## Films that contain chlorine: electron affinity and minimum direct gap from calculation

The values in the table are the electron affinity and minimum direct gap of 8 films that contain chlorine, each calculated with r2SCAN in the unnamed code.

| crystal | crystal structure | film | electron affinity (eV) | minimum direct gap (eV) |
|---|---|---|---|---|
| SrCl2(110) | fluorite | 12.2 Å | 1.1 | 5.29 |
| KClO3(11-20) | R3m | 14.3 Å | 0.9 | 5.71 |
| K3Na2Cl5(110) | – | 11 Å, Na at the surface | 1.9 | 4.68 |
| LiAgCl2(001) | – | 11 Å, Li at the surface | 3.1 | 3.85 |
| Si3SnCl(100) | – | 13 Å, H-capped, Cl at the surface | 5.0 | 1.01 |
| Na4MgTe2Cl2(100) | I4/mmm | 8.8 Å | 2.6 | 2.30 |
| AgCl(110) | rock salt | 21.2 Å | 4.3 | 1.55 |
| Li5NCl2(11-20) | R-3m | 9.0 Å | 1.5 | 2.05 |

Crystals with a larger minimum direct gap mostly had a smaller electron affinity. The tendency did not hold for LiAgCl2(001) and Li5NCl2(11-20). Although LiAgCl2(001) had the larger minimum direct gap, 3.85 eV against 2.05 eV, its electron affinity was larger (3.1 eV against 1.5 eV). At one end of the range was KClO3(11-20), with a minimum direct gap of 5.71 eV. At the other was Si3SnCl(100), with 1.01 eV.